The following 8 films with (010) faces that contain oxygen are shown with maximum atomic spin moment and mean nearest-neighbour distance. The calculations used r2SCAN and were run in the unnamed plane-wave code.

| crystal | crystal structure | film | max. spin moment of an atom (μB) | mean nearest-neighbour distance (Å) |
|---|---|---|---|---|
| NiWO4(010) | P2/c | 11.2 Å | 1.68 | 1.84 |
| Ba3IrO6(010) | C2/m | 9.0 Å | 1.34 | 2.14 |
| Nb2Cu3O8(010) | P-1 | 4.8 Å | 0.67 | 1.86 |
| TiRuO4(010) | Cmmm | 6.6 Å | 1.00 | 1.88 |
| V2Mn2O7(010) | C2/m | 12.8 Å | 3.98 | 1.78 |
| InMoO4(010) | Cmmm | 6.8 Å | 0.68 | 1.99 |
| Ba3IrSeO5(010) | – | 12 Å, Se at the surface | 1.20 | 2.19 |
| MgVO3(010) | Cmcm | 5.1 Å | 0.76 | 1.81 |

The mean nearest-neighbour distance is largest for Ba3IrSeO5(010) (2.19 Å) and smallest for V2Mn2O7(010) (1.78 Å). No clear link between maximum atomic spin moment and mean nearest-neighbour distance appears in these data.